## Table of Poisson's ratio and longitudinal speed of sound: crystals of four elements

Below are Poisson's ratio and longitudinal speed of sound of 13 crystals of four elements, all computed with PET-OMat-S in UPET 0.3.1.

```json
[
  {"crystal": "HfTi2C2N (P-3m1)", "Poisson's ratio": 0.22, "longitudinal speed of sound (km/s)": 7.68},
  {"crystal": "YAl2InN4 (P-42m)", "Poisson's ratio": 0.32, "longitudinal speed of sound (km/s)": 6.83},
  {"crystal": "Ti2TaRuO8 (Pmmm)", "Poisson's ratio": 0.31, "longitudinal speed of sound (km/s)": 7.32},
  {"crystal": "BaFeAgAs2 (I-4m2)", "Poisson's ratio": 0.30, "longitudinal speed of sound (km/s)": 3.32},
  {"crystal": "Ba2Mg3Zr2Co2 (P2/m)", "Poisson's ratio": 0.27, "longitudinal speed of sound (km/s)": 3.68},
  {"crystal": "Ga2InAs2P (I-4m2)", "Poisson's ratio": 0.26, "longitudinal speed of sound (km/s)": 4.62},
  {"crystal": "NbPtIrW5 (Pmm2)", "Poisson's ratio": 0.34, "longitudinal speed of sound (km/s)": 4.75},
  {"crystal": "ZrNiRuSi2 (I-4m2)", "Poisson's ratio": 0.30, "longitudinal speed of sound (km/s)": 6.36},
  {"crystal": "Si3Ge3Sn2C2 (Cm)", "Poisson's ratio": 0.25, "longitudinal speed of sound (km/s)": 5.60},
  {"crystal": "Zr4Co4BiSb3 (P-43m)", "Poisson's ratio": 0.23, "longitudinal speed of sound (km/s)": 5.10},
  {"crystal": "GaIn2Sb2P (Imm2)", "Poisson's ratio": 0.27, "longitudinal speed of sound (km/s)": 3.85},
  {"crystal": "Hf4TeSe2S5 (Cm)", "Poisson's ratio": 0.25, "longitudinal speed of sound (km/s)": 3.45},
  {"crystal": "Ta2Nb2WB5 (R-3m)", "Poisson's ratio": 0.24, "longitudinal speed of sound (km/s)": 6.51}
]
```

The longitudinal speed of sound is highest for HfTi2C2N, at 7.68 km/s, and lowest for BaFeAgAs2, at 3.32 km/s. Here longitudinal speed of sound says little about Poisson's ratio.